## Formation energy and volume per atom for a set of crystals that contain molybdenum

Listed are 10 crystals that contain molybdenum together with their formation energy and volume per atom. The numbers come from calculations with PBEsol, run in VASP. The mean atomic mass is not a calculated result. It follows directly from the chemical formula.

| crystal | mean atomic mass (u) | formation energy (eV/atom) | volume per atom (Å³) |
|---|---|---|---|
| WMoSb2P2 (Cm) | 98 | −0.136 | 17.8 |
| Zr2HfMoSi4 (Pmmm) | 71 | −0.463 | 16.5 |
| TaMo2 (P4/mmm) | 124 | −0.154 | 16.0 |
| W3Mo2 (C2/m) | 149 | −0.006 | 15.6 |
| SrMoO4 (I4_1/a) | 41 | −2.642 | 14.4 |
| MoP (I4_1md) | 63 | −0.714 | 14.2 |
| TiCu2Mo (P4mm) | 68 | 0.100 | 13.7 |
| AlMoB3 (Cm) | 31 | −0.081 | 10.1 |
| VMoB2 (Amm2) | 42 | −0.751 | 9.5 |
| NbCr4MoC6 (P-6m2) | 39 | −0.079 | 9.0 |

The volume per atom spans a range from 9.0 Å³ for NbCr4MoC6 up to 17.8 Å³ for WMoSb2P2, which mark the smallest and largest values in the set. By and large, the mean atomic mass and the volume per atom rise together here: where the mean atomic mass is higher, the volume per atom is usually larger too. There are exceptions, W3Mo2 among them. Its mean atomic mass (149 u) is higher than that of WMoSb2P2 (98 u), while its volume per atom (15.6 Å³) is smaller than that of WMoSb2P2 (17.8 Å³).